**Table of band gap, formation energy and volume per atom for crystals that contain magnesium**

Listed below are 15 crystals that contain magnesium with their band gap, formation energy and volume per atom. All values were computed with PBEsol using VASP.

```
crystal     structure  band gap (eV)  formation energy (eV/atom)  volume per atom (Å³)
Mg14GaMo         Amm2          0.000                        0.09                  20.7
MgSnBi2O6      P4/mmm          0.345                       -1.50                  12.5
Mg2Cu2SnSb      P-4m2          0.000                       -0.25                  19.4
MgHg3O4          Amm2          0.000                       -0.82                  16.6
MgTi4O8          R-3m          0.000                       -2.99                  11.1
K4Mg4SbAs3       I4mm          1.166                       -0.65                  27.7
MgSc2O4           R3m          2.870                       -3.30                  12.1
MgNbVO6            Cm          2.514                       -2.64                  11.6
MgCuO2         P2_1/m          0.000                       -1.64                   9.9
Mg2GaAgSe4     Pmn2_1          1.402                       -0.81                  25.3
Mg3ZnTe4         R-3m          0.000                       -0.63                  25.0
Mg3Al        P6_3/mmc          0.000                        0.01                  20.5
Mg3In2GeO8         Cm          1.822                       -2.18                  11.7
MgPbSe2          P3m1          0.914                       -0.72                  31.6
Mg3Ag13          P4mm          0.000                       -0.13                  16.8
```

The highest formation energy in the table belongs to Mg14GaMo (0.09 eV/atom), the lowest to MgSc2O4 (-3.30 eV/atom). Crystals with a larger volume per atom tend to have a higher formation energy as well. Mg2GaAgSe4 and Mg3Ag13 depart from this. Mg2GaAgSe4 has the larger volume per atom (25.3 Å³ against 16.8 Å³), yet its formation energy is lower (-0.81 eV/atom against -0.13 eV/atom). Dividing the table by whether the crystals contain oxygen gives 7 crystals with a mean formation energy of -2.15 eV/atom and a remainder with a mean of -0.39 eV/atom. Band gaps calculated with PBEsol are usually smaller than measured ones.